Results for crystals of space group Immm that contain nickel: mean nearest-neighbour distance and lattice parameter b

This table covers 8 crystals of space group Immm that contain nickel. The mean nearest-neighbour distance and lattice parameter b shown for each were computed with EAM, and the runs were done in LAMMPS 22 Jul 2025.

```
crystal    mean nearest-neighbour distance (Å)  b (Å)
Co5NiPt2                                 2.552   5.16
CoNi5Pt2                                 2.531   5.11
FeCo5NiPt                                2.520   5.04
Fe2NiCu2                                 2.513   3.65
Ni2Cu3                                   2.502   3.62
Ni2Pt                                    2.520   3.56
Fe2Ni5                                   2.490   3.56
Co2Ni2Cu                                 2.489   3.55
```

The lattice parameter b and the mean nearest-neighbour distance tend to move in the same direction here, so crystals with a larger lattice parameter b generally have a larger mean nearest-neighbour distance. Compare Fe2NiCu2 and Ni2Pt. The lattice parameter b is larger for Fe2NiCu2 (3.65 Å against 3.56 Å), but the mean nearest-neighbour distance of Fe2NiCu2 is smaller (2.513 Å against 2.520 Å), contrary to the trend. The mean nearest-neighbour distance is largest for Co5NiPt2, with 2.552 Å, and smallest for Co2Ni2Cu, with 2.489 Å.